**Crystals of space group Imm2 that contain phosphorus: band gaps**

This table holds band gaps for 7 crystals of space group Imm2 that contain phosphorus. The values come from AM05 calculations run in Quantum ESPRESSO 7.5. Structural relaxation was done beforehand, with PBEsol. The column for mean atomic mass is taken from the formula, not from the calculations.

| crystal | band gap (eV) | mean atomic mass (u) |
|---|---|---|
| Ga3As2P | 0.870 | 65 |
| Al5As4P | 1.351 | 47 |
| In3As2P | 0.000 | 88 |
| Al2GaAs2P | 1.422 | 51 |
| P3N5 | 2.538 | 20 |
| In3AsPN | 0.000 | 77 |
| Al3As2P | 1.385 | 44 |

Replacing one element by its heavier group neighbours, as in Al3As2P 1.385 eV, Ga3As2P 0.870 eV, In3As2P 0.000 eV, decreases the band gap each time. In most pairs, the crystal with the larger band gap has the lower mean atomic mass. Compare Al2GaAs2P with Al5As4P. With 1.422 eV, Al2GaAs2P has a larger band gap than Al5As4P (1.351 eV), and still its mean atomic mass of 51 u is higher than that of Al5As4P, which is 47 u.